### Crystals of space group P6_3/mmc that contain oxygen: birefringence, refractive index and band gap

Unnamed-code calculations at the r2SCAN level provide the birefringence, refractive index and band gap listed here for 14 crystals of space group P6_3/mmc that contain oxygen.

```
crystal    birefringence, extraordinary less ordinary index  long-wavelength refractive index  band gap (eV)
LiLaO2                                               -0.256                             1.823           3.58
YCuO2                                                -0.155                             2.153           2.98
SrO                                                   0.006                             1.776           3.03
YAlO3                                                -0.048                             1.883           4.37
CuScO2                                               -0.188                             2.346           2.57
LiScO2                                               -0.272                             1.859           4.34
Zn2AlInO5                                            -0.028                             1.948           2.15
ScAgO2                                               -0.091                             2.319           2.56
LiTaO2                                               -1.156                             2.715           2.13
LaCuO2                                               -0.134                             2.138           2.75
AlAgO2                                               -0.099                             2.304           1.90
LaAgO2                                               -0.057                             2.115           3.31
LiYO2                                                -0.218                             1.787           3.90
YAuO2                                                -0.105                             2.262           3.07
```

Band gap ranges from 1.90 eV for AlAgO2 to 4.37 eV for YAlO3. In most cases, the crystals whose band gap is larger have a lower refractive index. One exception is YAlO3: its band gap is larger than that of SrO (4.37 eV against 3.03 eV), yet its refractive index is higher (1.883 against 1.776). The series LiScO2 4.34 eV, LiYO2 3.90 eV, LiLaO2 3.58 eV changes one element down a group, and each step lowers the band gap.